## Table of density and volume per atom for crystals of two elements

For 14 crystals of two elements, the density and volume per atom were calculated with PBE using the unnamed code, and the results are collected below. The mean atomic mass in the table is not a calculated result. It follows directly from the formula.

| crystal | mean atomic mass (u) | density (g/cm³) | volume per atom (Å³) |
|---|---|---|---|
| Be3Se2 (P6/mmm) | 37 | 1.91 | 32.1 |
| MgS (P4_12_12) | 28 | 2.09 | 22.4 |
| TiSi (zinc blende) | 38 | 2.60 | 24.3 |
| Si3O (R-3c) | 25 | 3.23 | 12.9 |
| CaSe (CsCl type) | 60 | 4.06 | 24.3 |
| SbSe4 (P4/mmm) | 88 | 5.61 | 25.9 |
| TiCo (P6/mmm) | 53 | 6.40 | 13.9 |
| Bi2Te3 (Pm-3m) | 160 | 6.62 | 40.2 |
| PbSb3 (Cu3Au type) | 143 | 8.20 | 29.0 |
| ReP2 (P4/mmm) | 83 | 8.59 | 16.0 |
| PbSe (CsCl type) | 143 | 8.78 | 27.1 |
| Ag2Pb (P4/nmm) | 141 | 10.28 | 22.8 |
| TaW4 (R-3m) | 183 | 18.48 | 16.5 |
| Ir2Ru (P-6m2) | 162 | 18.82 | 14.3 |

As a rule, the density and the mean atomic mass go up together here, though not in every case. Ag2Pb and Bi2Te3 go against this: Ag2Pb has a density of 10.28 g/cm³ and Bi2Te3 one of 6.62 g/cm³, but the mean atomic mass is 141 u for Ag2Pb and 160 u for Bi2Te3, so that of Ag2Pb is lower. The lower density of Bi2Te3 comes from the room its atoms take up, 40.2 Å³ per atom against 22.8 Å³ for Ag2Pb. This outweighs their greater mass, since density is mean atomic mass divided by volume per atom. The highest density belongs to Ir2Ru, and the lowest to Be3Se2.